Single layers: calculated mean nearest-neighbour distance and energy above the bulk

We have now completed rev-vdW-DF2 calculations in VASP 6.6.1 for 10 single layers, and the table below gives the resulting mean nearest-neighbour distance and energy above the bulk for each of them.

```
crystal,mean nearest-neighbour distance (Å),energy above the bulk (J/m²)
PbSb2Te4,3.0972,0.366
Sb2TeSe2,2.9224,0.375
BiSbSe3,2.8747,0.340
Bi3SbTeSe3S2,2.8444,0.329
GeSnBi4Se8,2.8374,0.372
HfNbTe2Se2,2.6985,0.389
Nb2PdSe3S3,2.4511,0.380
NbWS4,2.4270,0.422
CoIrCl6,2.2688,0.233
PdWO4,1.9487,0.321
```

No consistent trend links the mean nearest-neighbour distance to the energy above the bulk across these crystals. The highest energy above the bulk in the table belongs to NbWS4 (0.422 J/m²), and the lowest to CoIrCl6 (0.233 J/m²). The mean energy above the bulk of the 3 crystals that contain niobium is 0.397 J/m². The crystals that remain have a mean energy above the bulk of 0.334 J/m².